The table summarizes the substitution energy, distance to the site's neighbours and change in volume per atom computed for 8 point defects in crystals that contain hydrogen, using the PBE method as implemented in Quantum ESPRESSO 7.5.

| crystal | crystal structure | defect | substitution energy (eV) | mean distance to neighbours (Å) | change in volume (%) |
|---|---|---|---|---|---|
| HfTiH4 | R-3m | Fe-doped, cell of 24 atoms | 2.3 | 1.8340 | -3.0 |
| Zr4H7O | P-43m | Hf-doped, cell of 24 atoms | 0.3 | 2.0815 | -0.6 |
| LaHO | P4/nmm | N-doped, cell of 24 atoms | 5.5 | 2.4676 | 0.7 |
| Ca2HN | P-3m1 | C-doped, cell of 36 atoms | 3.9 | 2.4706 | 1.4 |
| AsH4F | P6_3mc | O-doped, cell of 36 atoms | 1.5 | 0.9845 | 1.5 |
| BaGa2H2 | P-3m1 | F-doped, cell of 30 atoms | -3.9 | 2.1365 | 1.7 |
| LiHF2 | R-3m | S-doped, cell of 32 atoms | 6.4 | 1.4492 | 7.9 |
| CsHSO4 | P2_1/c | P-doped, cell of 28 atoms | 4.9 | 2.0873 | 7.9 |

Among the crystals listed, C-doped Ca2HN exhibits the largest distance to the site's neighbours, at 2.4706 Å, while O-doped AsH4F exhibits the smallest, at 0.9845 Å. The distances to the site's neighbours are not ordered in any evident manner by the changes in volume per atom. Averaged over the 3 crystals that contain oxygen, the distance to the site's neighbours amounts to 2.2121 Å. The average over the rest of the table is 1.7750 Å.

The defect energies are calculated for neutral defects, with atoms exchanged with the pure elements.